# Crystals of space group C2/m: formation energy, minimum direct gap and volume per atom

The table lists the formation energy, minimum direct gap and volume per atom of 12 crystals of space group C2/m, calculated with PBEsol in Quantum ESPRESSO 7.5.

| crystal | formation energy (eV/atom) | minimum direct gap (eV) | volume per atom (Å³) |
|---|---|---|---|
| RbK5Br6 | −1.8616 | 4.33 | 35.6 |
| Na6LiAgS4 | −0.9658 | 2.55 | 22.8 |
| Mg5ZnS6 | −1.3333 | 2.16 | 17.1 |
| LaAlAu2O4 | −1.8918 | 1.53 | 14.8 |
| ScBiN2 | −0.6049 | 0.80 | 13.9 |
| LiNbO3 | −2.6053 | 3.73 | 11.9 |
| HfGa4O8 | −2.3085 | 2.88 | 11.8 |
| YAl2Cu3O6 | −2.1473 | 2.01 | 11.4 |
| ScAlCu2O4 | −2.2261 | 2.04 | 11.3 |
| LiN3 | −0.2315 | 4.11 | 10.6 |
| Mg3ZnO4 | −2.4354 | 3.67 | 9.4 |
| Li2ZnGeO4 | −1.8513 | 2.87 | 8.9 |

Here the formation energy says little about the volume per atom. The formation energy hardly differs between RbK5Br6 (−1.8616 eV/atom) and LaAlAu2O4 (−1.8918 eV/atom), while the volume per atom does (35.6 Å³ against 14.8 Å³).